This table gives calculated values of the surface energy, ionisation energy and electron affinity for 9 films with (010) faces. The calculations were carried out with r2SCAN in VASP 6.6.1.

```
crystal           crystal structure    film  surface energy (J/m²)  ionisation energy (eV)  electron affinity (eV)
HfTiS4(010)                    Cmmm  12.6 Å                  0.379                   6.383                   6.290
ZnCdO2(010)                      Cm   5.1 Å                  1.000                   5.911                   4.551
V2Mn2O7(010)                   C2/m  12.8 Å                  0.773                   5.230                   4.544
Ag2S(010)                      Cmcm  10.4 Å                  0.260                   6.078                   4.357
Al2Se3(010)                      Cc  13.4 Å                  0.473                   6.311                   3.903
AlGa2In2P5(010)                  Cm   4.0 Å                  0.656                   5.820                   3.586
BeCd4Te3Se2(010)                 Cm   4.3 Å                  0.244                   5.871                   3.332
Nb2Cu3O8(010)                   P-1  14.4 Å                  2.375                   3.391                   3.318
Na2HfZnO4(010)                 C2/m   6.3 Å                  1.468                   5.135                   2.305
```

A higher ionisation energy usually goes together with a larger electron affinity in this table. A case that does not fit is that of Al2Se3(010) and ZnCdO2(010). The ionisation energy is 6.311 eV for Al2Se3(010) and 5.911 eV for ZnCdO2(010), and the electron affinity is 3.903 eV and 4.551 eV, so the crystal with the higher ionisation energy here has the smaller electron affinity. The crystals V2Mn2O7(010) and Na2HfZnO4(010) have nearly the same ionisation energy (5.230 eV and 5.135 eV), but clearly different values of electron affinity (4.544 eV and 2.305 eV).